Minimum direct gap, electron affinity and ionisation energy computed for sheets that contain chlorine

Listed below are the minimum direct gap, electron affinity and ionisation energy of 8 sheets that contain chlorine. All values were calculated with r2SCAN+D3(BJ) using GPAW 26.7.0. Prior to these calculations, the structures had been relaxed with PBE+D3(BJ).

| crystal | form | minimum direct gap (eV) | electron affinity (eV) | ionisation energy (eV) |
|---|---|---|---|---|
| CaCl2 | parallel, Cl over Ca | 6.470 | 2.3 | 8.414 |
| ZnCdCl4 | 3 layers | 4.494 | 3.7 | 8.183 |
| MgZnCl4 | 2 layers | 5.261 | 3.1 | 8.275 |
| CaCdCl4 | 2 layers | 4.630 | 3.8 | 8.418 |
| CdCl2 | 3 layers | 4.291 | 4.1 | 8.362 |
| Al2PCl | 2 layers | 2.129 | 5.4 | 6.300 |
| ZnCl2 | single layer | 4.997 | 3.1 | 8.119 |
| Mg2ZnCl6 | single layer | 5.857 | 2.7 | 8.457 |

A minimum direct gap of 6.470 eV is calculated for CaCl2, the largest value in the table. The smallest, 2.129 eV, belongs to Al2PCl. The electron affinity mostly decreases as the minimum direct gap increases. CaCdCl4 does not follow this tendency. Compared with ZnCdCl4, it has the larger minimum direct gap (4.630 eV against 4.494 eV), but the larger electron affinity (3.8 eV against 3.7 eV).